# Substitution energy and maximum gap near the Fermi level of selected point defects in crystals that contain aluminium

The substitution energy and maximum gap near the Fermi level of 16 point defects in crystals that contain aluminium were calculated with PBE, using CP2K, and are collected in the table.

| crystal | crystal structure | defect | substitution energy (eV) | max. gap near the Fermi level (eV) |
|---|---|---|---|---|
| AlGa4B3N8 | Pmm2 | Si-doped, cell of 32 atoms | 0.136 | 2.758 |
| Sc3AlN4 | I4/mmm | Ti-doped, cell of 32 atoms | 0.460 | 0.252 |
| Al2AsP | P3m1 | Zn-doped, cell of 36 atoms | 1.283 | 1.659 |
| Al5GaAs6 | Cm | Si-doped, cell of 36 atoms | 1.857 | 0.980 |
| Al4C3 | R-3m | Si-doped, cell of 28 atoms | 2.099 | 0.952 |
| Al3GaSb2P2 | P-4m2 | Sn-doped, cell of 32 atoms | 2.138 | 0.604 |
| GaAlP2 | P-4m2 | Ge-doped, cell of 32 atoms | 2.183 | 1.458 |
| YAl3N4 | C2/m | Ga-doped, cell of 32 atoms | 2.220 | 1.847 |
| Al2S3 | Cc | I-doped, cell of 30 atoms | 2.446 | 1.787 |
| Al5As3P2 | R3m | Sn-doped, cell of 30 atoms | 2.475 | 0.640 |
| AlInCu2O4 | P-3m1 | Si-doped, cell of 32 atoms | 2.988 | 0.401 |
| Al3GaIn2N6 | Cm | Ge-doped, cell of 36 atoms | 3.686 | 1.226 |
| Al3GaO6 | R3 | Sn-doped, cell of 40 atoms | 3.760 | 3.029 |
| AlAuO2 | P6_3/mmc | Zn-doped, cell of 32 atoms | 4.487 | 0.690 |
| Al5GaN6 | Cm | C-doped, cell of 36 atoms | 4.509 | 2.839 |
| InAlN2 | Cm | Pb-doped, cell of 36 atoms | 5.252 | 0.709 |

At 5.252 eV, the substitution energy of Pb-doped InAlN2 is the highest in the table. That of Si-doped AlGa4B3N8, 0.136 eV, is the lowest. The substitution energy does not follow the maximum gap near the Fermi level in any evident way in these data. We treat the defects as neutral. Their energies refer to exchange of atoms with the pure elements.